Calculated minimum optical phonon frequency, mean nearest-neighbour distance and density for crystals that contain nickel

The table lists the minimum optical phonon frequency, mean nearest-neighbour distance and density of 6 crystals that contain nickel, calculated with EAM in LAMMPS.

\begin{tabular}{lrrr}
\hline
crystal & min. optical phonon at Γ (cm⁻¹) & mean nearest-neighbour distance (Å) & density (g/cm³) \\
\hline
Fe4Co3Ni (Im-3m) & 75.0 & 2.456 & 8.3 \\
NiCu3 (I4/mmm) & 183.8 & 2.541 & 8.9 \\
Ni5Ag2 (C2/m) & 75.0 & 2.522 & 9.2 \\
FeCo2Ni4Pd (P-4m2) & 128.7 & 2.507 & 9.2 \\
Fe2CoNi8Pt (Amm2) & 67.7 & 2.474 & 10.4 \\
NiAgW2 (Pmmm) & -41.8 & 2.674 & 14.0 \\
\hline
\end{tabular}

The minimum optical phonon frequency ranges from -41.8 cm⁻¹ for NiAgW2 to 183.8 cm⁻¹ for NiCu3. The minimum optical phonon frequency and the density largely move in opposite directions. Compare FeCo2Ni4Pd with Fe4Co3Ni: FeCo2Ni4Pd has the higher minimum optical phonon frequency (128.7 cm⁻¹ versus 75.0 cm⁻¹) but the higher density (9.2 g/cm³ versus 8.3 g/cm³). Read each negative frequency in the table as an imaginary one. An imaginary mode means the structure does not hold in this form.